Calculations with MACE-MPA-0 in MACE 0.3.16 give the minimum optical phonon frequency and volume per atom listed below for 12 crystals that contain lead.

| crystal | min. optical phonon at Γ (cm⁻¹) | volume per atom (Å³) |
|---|---|---|
| SnPbTeS (Pmm2) | −57 | 31.782 |
| BaSn2PbO6 (Pm) | −43 | 14.486 |
| BaRu3Pb2O9 (P4/mmm) | −34 | 13.042 |
| Sn4Pb2Se5S (Cm) | 20 | 28.093 |
| NbPb2BiO6 (P4/mmm) | −265 | 15.670 |
| PbS2 (Fd-3m) | 31 | 26.734 |
| Zr2FePbO6 (P4/mmm) | −228 | 14.582 |
| ZrTiPb2O6 (I4/m) | −94 | 13.550 |
| CaHf2PbO6 (Amm2) | −30 | 13.941 |
| PbTiO3 (R3m) | 60 | 13.021 |
| HfTiPb3O7 (I4mm) | −164 | 14.719 |
| CaTiSnPbO6 (F-43m) | −192 | 12.920 |

Of all crystals listed, SnPbTeS has the largest volume per atom (31.782 Å³), while CaTiSnPbO6 has the smallest (12.920 Å³). There is no clear tendency linking the minimum optical phonon frequency to the volume per atom here. Negative values in the phonon table are to be read as imaginary frequencies. Where one occurs, the structure in this form is not stable.